Computed band gaps for a set of crystals that contain bismuth

We calculate the band gaps of 14 crystals that contain bismuth with HSE06, using VASP, and collect the results in the table below. You start from structures that were already relaxed with PBEsol. The column with the mean atomic mass follows from the formula and does not depend on the calculations.

```
crystal,mean atomic mass (u),band gap (eV)
Al3BiO6 (R3),38.6,3.9
Li2NbBiO6 (R-3),41.2,2.8
LaAl2BiO6 (R32),49.8,3.9
LaAl2BiO6 (P4/nbm),49.8,4.1
NaBiO3 (R3c),56.0,1.4
KHf2BiO6 (Amm2),70.1,5.1
Cs2CuBiCl6 (Fm-3m),75.1,2.1
Al2BiAs (R3m),84.5,0.3
Al4BiSb3 (Pmm2),85.3,1.6
AgBiPCl (Pmn2_1),95.8,0.9
LiCdBi (half-Heusler),109.4,0.0
BiP (WC type),120.0,0.0
Ba3BiN (P6_3/mmc),127.0,1.4
Hg2BiSbAs2 (Pm),147.0,0.0
```

- If you average the band gap over the 6 crystals that contain oxygen, you get 3.5 eV. For the remaining crystals you get 0.8 eV.
- Sort the table by band gap, and the mean atomic mass mostly decreases along it.
- KHf2BiO6 does not fit this tendency: its band gap is larger than that of Li2NbBiO6 (5.1 eV against 2.8 eV), yet its mean atomic mass is higher, 70.1 u against 41.2 u.